## Ionisation energy, band gap and electron affinity of films that contain aluminium

For 9 films that contain aluminium, the ionisation energy, band gap and electron affinity were obtained from PBE calculations carried out with Quantum ESPRESSO 7.5, and the results are collected in the following table. Before the calculations, the structures were relaxed with PBEsol.

```
crystal           crystal structure                     film  ionisation energy (eV)  band gap (eV)  electron affinity (eV)
Y2Al8O15(0001)                    –   11 Å, Y at the surface                   1.715          0.533                    1.18
AlSb(110)                         –  13 Å, Sb at the surface                   4.815          0.628                    4.19
GaAlN2(110)                  P4/mmm                   10.4 Å                   4.297          0.731                    3.57
Sc2Al8O15(0001)                   –  11 Å, Sc at the surface                   2.965          1.828                    1.14
AlN(10-10)                 wurtzite                   13.5 Å                   5.651          2.757                    2.89
Y3Al3S2O7(11-20)                  –    8 Å, S at the surface                   7.402          3.153                    4.25
Al2BN3(10-10)                     –    8 Å, B at the surface                   6.451          3.317                    3.13
LiAlO2(001)                P4_12_12                   14.1 Å                   6.302          3.942                    2.36
AlF3(10-10)                    R-3c                    7.1 Å                   9.772          6.066                    3.71
```

The extremes of the ionisation energy in this set are AlF3(10-10), at 9.772 eV, and Y2Al8O15(0001), at 1.715 eV, the former being the highest and the latter the lowest. A higher ionisation energy is usually accompanied by a larger band gap in this table. Not every pair follows the trend. AlSb(110), whose ionisation energy is higher than that of Sc2Al8O15(0001) (4.815 eV versus 2.965 eV), has a band gap of 0.628 eV, which is smaller than the 1.828 eV found for Sc2Al8O15(0001). A further counterexample is provided by Y3Al3S2O7(11-20) and LiAlO2(001). Although the ionisation energy of Y3Al3S2O7(11-20) is higher (7.402 eV against 6.302 eV), its band gap is smaller, at 3.153 eV as opposed to 3.942 eV for LiAlO2(001).